**Elastic constant C33 and shear modulus for a set of crystals of space group P4/mmm**

The table below gives elastic constant C33 and shear modulus for 11 crystals of space group P4/mmm, calculated with MACE-MPA-0 using MACE 0.3.16.

```
crystal,C33 (GPa),shear modulus (GPa)
KNaAu2,46.58,9.8
AgAu,124.25,26.3
ScPtSn2,126.34,20.6
Ta3Co2Cu,212.51,52.4
LaV2AgO6,248.10,59.8
Mg2Co2N,279.95,44.6
Na2TiMoO6,304.91,93.4
Ca2TiSnO6,306.68,92.2
YSc2GaN4,364.37,109.2
MgZr2N3Cl,398.90,70.3
TiCrN2,460.36,87.0
```

Across the table, a higher elastic constant C33 tends to go with a higher shear modulus. Compare MgZr2N3Cl with Na2TiMoO6. Although MgZr2N3Cl has the higher elastic constant C33 (398.90 GPa, against 304.91 GPa), its shear modulus of 70.3 GPa is lower than the 93.4 GPa of Na2TiMoO6. The mean elastic constant C33 is 375.89 GPa among the 4 crystals that contain nitrogen and 195.62 GPa among the others.